## Calculated mean nearest-neighbour distance, density and formation energy of crystals that contain nickel

The calculations used MACE-MPA-0 as implemented in MACE. They were carried out for 14 crystals that contain nickel. The table gives the resulting mean nearest-neighbour distance, density and formation energy. These calculations do not show whether every crystal here can be made. Some of them exist only on paper.

\begin{tabular}{lrrr}
\hline
crystal & mean nearest-neighbour distance (Å) & density (g/cm³) & formation energy (eV/atom) \\
\hline
In3Ni3Sb2 (Pmm2) & 2.600 & 7.51 & 0.032 \\
Al2NiAg (R3m) & 2.590 & 6.08 & -0.081 \\
MnNi3 (Cu3Au type) & 2.529 & 8.38 & -0.131 \\
ZnFe2Ni3 (P4/mmm) & 2.527 & 8.40 & -0.100 \\
Ni2Cu3 (Immm) & 2.514 & 8.88 & 0.032 \\
Mn2Ni5 (Immm) & 2.497 & 8.31 & -0.027 \\
MnCoNi6 (C2/m) & 2.488 & 8.63 & -0.037 \\
FeCo2Ni2 (I4/mmm) & 2.471 & 8.70 & 0.009 \\
NiPtGe2 (P2\_1/m) & 2.426 & 10.75 & -0.400 \\
NiPdSi2 (Pmm2) & 2.391 & 7.13 & -0.421 \\
ZrNbNi4Si4 (Cmmm) & 2.373 & 6.64 & -0.701 \\
ZrNi2PtSi4 (Pm) & 2.371 & 7.26 & -0.497 \\
Co6NiPtSi8 (R3) & 2.324 & 7.67 & -0.547 \\
CoNiSi4 (P4/nmm) & 2.323 & 4.83 & -0.435 \\
\hline
\end{tabular}

Split the table into the 5 crystals that contain silicon and the others. The mean formation energy is -0.520 eV/atom in the first group. It is -0.078 eV/atom in the second. The formation energy and the mean nearest-neighbour distance tend to rise together. This holds for most, though not necessarily all, entries. FeCo2Ni2 does not fit this pattern when set beside MnNi3. Its formation energy is higher, 0.009 eV/atom against -0.131 eV/atom. Its mean nearest-neighbour distance is smaller, 2.471 Å against 2.529 Å.